**Crystals that contain silicon: volume per atom and formation energy**

This table gives calculated volume per atom and formation energy for 13 crystals that contain silicon. The calculations used PBEsol and were run in VASP.

| crystal | volume per atom (Å³) | formation energy (eV/atom) |
|---|---|---|
| SiSe2 (P6_222) | 31.4 | -0.16 |
| Si7Pb9 (Cm) | 30.7 | 0.44 |
| Si7Sn3 (I-4m2) | 23.8 | 0.12 |
| MgSiAsP (R3m) | 22.2 | -0.10 |
| LaRe3Si2 (P6/mmm) | 17.0 | -0.26 |
| YNbCu2Si4 (P4mm) | 15.5 | -0.48 |
| Nb2Mo2Si5Ge3 (Amm2) | 14.4 | -0.45 |
| Ir4Si3Ge (Pm) | 14.4 | -0.63 |
| Co3Pt2Si10 (I4/mmm) | 13.7 | -0.57 |
| TiNi3Si3Ge (Pm) | 13.0 | -0.42 |
| CoPdSi2 (P4mm) | 12.5 | -0.54 |
| Cr3MoSi4 (R3) | 12.4 | -0.35 |
| YSc3Si6N8O6 (Cm) | 11.1 | -2.11 |

As a rule, a higher formation energy comes with a larger volume per atom here, with some exceptions. Compare Cr3MoSi4 and Ir4Si3Ge. The formation energy is -0.35 eV/atom for Cr3MoSi4 and -0.63 eV/atom for Ir4Si3Ge, so Cr3MoSi4 has the higher formation energy. Still, its volume per atom of 12.4 Å³ is smaller than the 14.4 Å³ of Ir4Si3Ge.

Whether every one of these crystals can actually be made is beyond what these calculations show. Some exist only on paper.